For 10 crystals of space group R3m, the volume per atom, density of states near the Fermi level and Fermi velocity were determined by calculation. The method was r2SCAN+rVV10 and the code was the unnamed code.

```
crystal   volume per atom (Å³)  DOS within 0.2 eV of the Fermi level (states/eV per atom)  mean Fermi velocity (×10⁵ m/s)
ReTeS                   20.986                                                      0.790                           2.897
HfSiSnC                 17.169                                                      0.512                           3.648
NbSnPbC                 22.515                                                      0.463                           6.843
TaSnPbC                 22.340                                                      0.450                           6.758
TiVCN                    9.205                                                      0.408                           4.385
SiSnPbC                 19.710                                                      0.340                           8.608
TiTaCN                  10.340                                                      0.323                           6.845
CuGeAsTe                24.207                                                      0.262                           4.503
ZnSiSb2                 27.335                                                      0.171                           4.962
Ag2HN                   12.982                                                      0.157                           2.219
```

The largest volume per atom in the table belongs to ZnSiSb2 (27.335 Å³), and the smallest to TiVCN (9.205 Å³). The volume per atom and the Fermi velocity do not appear to be related in any systematic way here. The mean volume per atom is 10.842 Å³ for the 3 crystals that contain nitrogen and 22.037 Å³ for all others.